# Crystals of three elements: elastic constant C12, density of states near the Fermi level and basal-plane Drude plasma energy

The table below lists elastic constant C12, density of states near the Fermi level and basal-plane Drude plasma energy for 7 crystals of three elements. All values are calculated, using PBEsol in VASP 6.6.1.

| crystal | structure | C12 (GPa) | DOS within 0.2 eV of the Fermi level (states/eV per atom) | basal-plane Drude plasma energy (eV) |
|---|---|---|---|---|
| Al3Ni2Rh | P4/mmm | 136.0 | 0.4 | 5.80 |
| TaNbC2 | P-4m2 | 169.5 | 0.4 | 5.70 |
| Nb2CuRu | P4/mmm | 174.8 | 0.8 | 5.50 |
| Ta3MoN2 | P3m1 | 147.5 | 0.5 | 5.35 |
| InNi2Cu | P4/mmm | 121.2 | 0.4 | 3.88 |
| ZrVSi2 | P4/mmm | 168.0 | 0.8 | 3.39 |
| LiAlSi | P4/nmm | 44.7 | 0.2 | 2.72 |

Crystals with a higher density of states near the Fermi level mostly have a higher elastic constant C12 as well. It's a tendency, not a rule. Ta3MoN2 and TaNbC2 go against this. Ta3MoN2 has the higher density of states near the Fermi level of the two (0.5 states/eV per atom against 0.4 states/eV per atom), but its elastic constant C12 is lower: 147.5 GPa against 169.5 GPa.